Calculations with WC, run in Quantum ESPRESSO, provide the band gap, density and lattice parameter a of the 7 crystals of space group Fm-3m listed below. The mean atomic mass is not a result of the calculations but follows directly from the chemical formula.

```
crystal	band gap (eV)	density (g/cm³)	mean atomic mass (u)	a (Å)
Cs2LaAgCl6	3.6	3.780	73	10.8423
Ba2TiTaO6	0.0	7.563	60	8.0746
Ba2ZrTiO6	2.4	6.255	51	8.1499
BaSrTi2O6	1.8	5.648	42	7.8836
K2LaAgCl6	3.2	2.853	54	10.7777
Cs2RbAgF6	0.0	4.632	57	9.3668
Rb2LaAgCl6	3.3	3.320	63	10.8041
```

A larger lattice parameter a is usually accompanied by a larger band gap in this table. Not every pair follows the trend. Cs2RbAgF6, whose lattice parameter a is larger than that of BaSrTi2O6 (9.3668 Å versus 7.8836 Å), has a band gap of 0.0 eV, which is smaller than the 1.8 eV found for BaSrTi2O6.

Ba2TiTaO6 and Ba2ZrTiO6 have nearly the same lattice parameter a, 8.0746 Å and 8.1499 Å, yet their band gaps differ clearly, at 0.0 eV and 2.4 eV. A mean lattice parameter a of 10.8080 Å is found for the 3 entries that contain lanthanum, against 8.3687 Å for the rest of the table.

Calculations of this kind do not show whether all of these crystals can be made, and some of them exist only on paper.